We consider 17 crystals that contain strontium. For each of them, formation energy, bulk modulus and minimum optical phonon frequency were calculated with MACE-MPA-0+D3(BJ), using MACE.

| crystal | formation energy (eV/atom) | bulk modulus (GPa) | min. optical phonon at Γ (cm⁻¹) |
|---|---|---|---|
| Sr3SeO2 (P-3m1) | -2.5681 | 63 | 75 |
| BaSrBi4O12 (P2/m) | -1.5894 | 64 | 37 |
| SrMgFeH6 (F-43m) | -0.4694 | 66 | 162 |
| BaSr4O5 (Immm) | -2.9216 | 87 | 68 |
| SrCa3O4 (C2/m) | -3.1588 | 109 | 140 |
| Sr2SnPbO6 (Fm-3m) | -2.1589 | 135 | -199 |
| Sr3HfGeO7 (I4mm) | -3.0548 | 141 | 68 |
| Sr2ZrSnO6 (Amm2) | -2.9515 | 143 | 22 |
| Sr2HfSnO6 (P4/m) | -3.0719 | 152 | 60 |
| SrCaZr2O6 (Cmmm) | -3.4402 | 154 | -113 |
| BaSrZr2O6 (Fm-3m) | -3.4477 | 159 | -148 |
| Sr3ZrTi2O9 (P-3m1) | -3.3980 | 170 | -61 |
| BaSrHfTiO6 (Pmmm) | -3.4708 | 172 | -251 |
| SrCaHf2O6 (P4/mmm) | -3.5492 | 173 | -134 |
| Sr2HfGeO6 (Fm-3m) | -3.1064 | 174 | -100 |
| Ba2SrTi3O9 (P-3m1) | -3.3354 | 181 | -161 |
| SrTi2PbO6 (Fm-3m) | -2.9543 | 182 | -122 |

A tendency appears when we sort by the minimum optical phonon frequency. As the minimum optical phonon frequency becomes higher, the bulk modulus mostly becomes lower. An example against the trend is Sr3ZrTi2O9 compared with Sr2SnPbO6. With -61 cm⁻¹ against -199 cm⁻¹, Sr3ZrTi2O9 has the higher minimum optical phonon frequency. Its bulk modulus, however, is higher: 170 GPa against 135 GPa. The highest bulk modulus in the table belongs to SrTi2PbO6, at 182 GPa. The lowest belongs to Sr3SeO2, at 63 GPa. Some crystals here contain titanium, namely 4 of them. Their bulk modulus averages 176 GPa. The rest average 125 GPa. Look at the signs of the phonon frequencies in the table. A negative value marks an imaginary frequency. Such a frequency tells us that this form of the structure is not stable.